For 12 crystals of two elements, the transverse speed of sound, shear modulus and Poisson's ratio were calculated with HSE06, using the unnamed code, and are collected in the table that follows.

```
crystal	structure	transverse speed of sound (km/s)	shear modulus (GPa)	Poisson's ratio
Na3P	ReO3 type	2.6	7.0	0.29
Rb2O	antifluorite	1.5	9.2	0.34
K2O	antifluorite	2.4	14.2	0.30
CuAg	Pmmn	1.7	27.3	0.38
ScCu	CsCl type	2.9	44.1	0.29
AlPd3	I4/mcm	2.4	55.0	0.35
NbO2	C2/m	3.5	62.7	0.35
PtGe2	Pnnm	2.5	64.5	0.29
TaNb	R-3m	2.3	65.2	0.35
Al3Co	P6_3/mmc	4.2	76.1	0.27
PtSi2	Pnnm	3.1	86.6	0.28
Mg2C	antifluorite	5.9	88.6	0.16
```

Of the crystals in the table, CuAg has the highest Poisson's ratio, at 0.38, and Mg2C the lowest, at 0.16. A higher transverse speed of sound is generally accompanied by a lower Poisson's ratio in this table. Consider, as a counterexample, NbO2 and PtGe2. The transverse speed of sound is 3.5 km/s for NbO2 and 2.5 km/s for PtGe2, whereas the Poisson's ratio is 0.35 and 0.29, so the Poisson's ratio of NbO2 is higher despite its higher transverse speed of sound.